Using VASP with PBE, the maximum atomic spin moment and volume per atom of 8 crystals of three elements were calculated, and they are listed in the following table. The column for mean atomic mass follows from the formula of each crystal and does not depend on the calculations.

| crystal | structure | mean atomic mass (u) | max. spin moment of an atom (μB) | volume per atom (Å³) |
|---|---|---|---|---|
| FeTc2As | I-4 | 81.19 | 2.0 | 14.0 |
| Lu4CoSn8 | Pmm2 | 131.42 | 0.0 | 24.3 |
| MnGeSe3 | R3c | 72.90 | 3.1 | 21.7 |
| MnAl4Os | P4/mmm | 58.85 | 1.9 | 16.9 |
| Fe9CoPt2 | P4/mmm | 79.31 | 2.8 | 12.6 |
| Ta3VO8 | P2/m | 60.15 | 2.0 | 11.7 |
| Ca2Fe3Ge2 | Pmma | 56.14 | 2.2 | 18.9 |
| LaNi4B4 | P4_2/n | 46.32 | 0.0 | 11.0 |

For these crystals, knowing the volume per atom says little about the maximum atomic spin moment.